Calculations with PBEsol in GPAW 26.7.0 supplied the mean nearest-neighbour distance and density shown here for 8 crystals that contain fluorine. Only the formula is needed for the mean atomic mass, so it is not a result of the calculations.

```
crystal    structure  mean nearest-neighbour distance (Å)  mean atomic mass (u)  density (g/cm³)
Li4MnF7        F-43m                               1.8629                  18.0            2.431
K9Te3HF2       P-3m1                               2.8253                  51.6            2.981
CsKH2F4         I422                               1.5962                  31.3            3.222
K2FeAgF6       Fm-3m                               2.2040                  35.6            3.763
K2AuWF6        Fm-3m                               2.3384                  57.3            3.970
CsF        rock salt                               2.9806                  76.0            4.763
Cs2GaAgF6      Fm-3m                               2.2257                  55.7            5.472
Cs2HgF4       I4/mmm                               2.4496                  77.5            5.819
```

Mean atomic mass and density tend to rise together here: where the mean atomic mass is higher, the density is usually higher too. For K9Te3HF2 (mean atomic mass 51.6 u, density 2.981 g/cm³) and CsKH2F4 (mean atomic mass 31.3 u, density 3.222 g/cm³), the tendency fails: the higher mean atomic mass belongs to K9Te3HF2, yet its density is lower.

Despite heavier atoms, K9Te3HF2 is less dense than CsKH2F4. Its volume per atom is 28.7 Å³, against 16.1 Å³. Since density is mean atomic mass divided by volume per atom, this accounts for the difference. Crystals that contain caesium, 4 in all, reach a mean density of 4.819 g/cm³. The remaining ones come to 3.286 g/cm³.